Formation energy and lattice parameter c for crystals of space group Ama2 that contain arsenic

The table lists the formation energy and lattice parameter c of 15 crystals of space group Ama2 that contain arsenic, calculated with r2SCAN in VASP.

```
crystal        formation energy (eV/atom)    c (Å)
CuAg2AsS4                           −0.10   9.5489
ZnSiAs2                             −0.22  11.0434
Zn2SiGeAs4                          −0.22  11.1362
ZnGeAs2                             −0.19  11.2676
Al2Ga2SbAs2P                        −0.45  11.4640
Zn2SiSnAs4                          −0.21  11.4648
MgGa2SiAs4                          −0.38  11.5400
Zn2GeSnAs4                          −0.21  11.5537
Cd2SiSnAs4                          −0.16  11.6079
ZnSnAs2                             −0.24  11.7522
ZnBePb2As4                          −0.10  11.7780
MgGeSbAs                            −0.17  11.8783
Zn2SnPbAs4                          −0.18  11.8793
MgZnSn2As4                          −0.30  11.9698
Zn2SnPbSb2As2                       −0.10  12.3591
```

Across these crystals, the formation energy does not follow the lattice parameter c in any clear way.